The mean nearest-neighbour distances given here for 19 crystals that contain silicon come from PET-MAD-S 1.6 calculations in UPET 0.3.1. Mean atomic mass is derived from composition and is not a calculated result.

| crystal | structure | mean nearest-neighbour distance (Å) | mean atomic mass (u) |
|---|---|---|---|
| ZrPt3Si3Ge | Pm | 2.49 | 104 |
| Na2HgSiTeSe3 | Cm | 2.51 | 80 |
| LaSiGe | I-4m2 | 2.68 | 80 |
| TaSi2 | Fddd | 2.55 | 79 |
| Ca2AuPd3Si4 | C222 | 2.57 | 71 |
| Si4GeSn3 | R3m | 2.50 | 68 |
| MoSiGe | Cmcm | 2.61 | 66 |
| SiGe3 | P3m1 | 2.42 | 61 |
| Y2AlSi2 | Immm | 2.69 | 52 |
| Si6GeSn | Amm2 | 2.40 | 45 |
| Si3Ge3C | Cm | 2.14 | 45 |
| Si5Ge3 | R3m | 2.37 | 45 |
| NbNiSi4 | F222 | 2.56 | 44 |
| Si5GeSn2C4 | Pm | 1.98 | 42 |
| CoNi3Si8 | Pmmm | 2.30 | 38 |
| AlSiP | R3m | 2.34 | 29 |
| Si4GeC5 | I-4 | 1.90 | 25 |
| Ti3Si3N8 | Pm | 1.78 | 24 |
| SiC3 | Imm2 | 1.63 | 16 |

- Where the mean atomic mass is higher, the mean nearest-neighbour distance is mostly larger as well.
- ZrPt3Si3Ge is an exception: its mean atomic mass is higher than that of Y2AlSi2 (104 u against 52 u), yet its mean nearest-neighbour distance is smaller (2.49 Å against 2.69 Å).
- Likewise, the mean atomic mass of SiGe3 is higher than that of NbNiSi4 (61 u against 44 u), while its mean nearest-neighbour distance is smaller (2.42 Å against 2.56 Å).
- The mean nearest-neighbour distance ranges from 1.63 Å for SiC3 to 2.69 Å for Y2AlSi2.